Using UPET, I obtained the density, maximum zone-centre phonon frequency without LO shift and minimum optical phonon frequency of 10 crystals that contain barium at the PET-OMAD-S level. These calculated values are listed in the table.

```
crystal             density (g/cm³)  max. phonon at Γ, no LO shift (cm⁻¹)  min. optical phonon at Γ (cm⁻¹)
Ba2GaPO6 (Pmm2)               5.902                                   943                             -493
BaMg2As2 (P-3m1)              4.208                                   257                               91
BaTi2PbO6 (P4/mmm)            7.238                                   666                             -163
BaSr2TiCrO8 (R3m)             4.643                                   955                             -107
Ba5Ge3H (I4/mcm)              5.209                                   705                              -29
Ba2TiSbS6 (P-3m1)             4.416                                   339                               19
BaTi2SnS6 (P4/mmm)            4.293                                   404                             -131
BaZnGaPt (R3m)                8.141                                   200                               56
Ba3SrSi8 (Cmmm)               4.184                                   419                              -71
BaAuSF (P4/nmm)               7.978                                   273                             -100
```

Of the crystals in the table, BaZnGaPt has the highest density, 8.141 g/cm³, and Ba3SrSi8 has the lowest, 4.184 g/cm³. Across this set, the density does not follow the minimum optical phonon frequency in any clear way.

When reading the phonon frequencies in the table, a negative sign should be taken to mean an imaginary frequency. I take such a result to indicate that the structure is not stable as given.